Runs in GPAW 26.7.0 with LDA gave the density of states near the Fermi level and work function of the 11 sheets that contain tellurium listed in the table. Structures used here came from an earlier relaxation with PBE+D3(BJ).

| crystal | form | DOS within 0.2 eV of the Fermi level (states/eV per atom) | work function (eV) |
|---|---|---|---|
| SiTe2 | single layer | 0.448 | 5.0 |
| In2Te3 | single layer | 0.419 | 5.5 |
| PtTe2 | parallel, Te over a deeper Te | 0.299 | 4.5 |
| HfTe2 | 3 layers | 0.287 | 5.0 |
| ZrTeSe | single layer | 0.272 | 5.2 |
| WMoTe4 | 2 layers | 0.243 | 4.7 |
| LaYTe6 | 2 layers | 0.239 | 5.1 |
| MoTeSe | single layer | 0.238 | 4.9 |
| WTe2 | 3 layers | 0.213 | 4.6 |
| ZrHfTe2Se2 | single layer | 0.200 | 5.2 |
| AlInTe3 | 2 layers | 0.177 | 5.3 |

The largest work function in the table was found for In2Te3, at 5.5 eV. The smallest work function was that of PtTe2, at 4.5 eV. No clear tendency linked the density of states near the Fermi level to the work function among these crystals.